The table below lists the volume per atom and density of 11 elemental crystals, all calculated with BLYP+D4 in VASP.

| crystal | volume per atom (Å³) | density (g/cm³) |
|---|---|---|
| Ir (fcc) | 14.51 | 22.00 |
| Co (P6_3/mmc) | 10.73 | 9.12 |
| Sb (bcc) | 27.50 | 7.35 |
| In (bcc) | 28.01 | 6.81 |
| Sb (Pm-3m) | 29.84 | 6.78 |
| Zr (hcp) | 23.56 | 6.43 |
| Ga (Pm-3m) | 19.34 | 5.99 |
| Ge (Cmcm) | 20.94 | 5.76 |
| As (R-3m) | 22.00 | 5.66 |
| Ti (hcp) | 17.21 | 4.62 |
| C (C2/m) | 8.39 | 2.38 |

Knowing the volume per atom of a crystal here tells us little about its density. In g/cm³, the density is 1.6605 times the mean atomic mass in u divided by the volume per atom in Å³.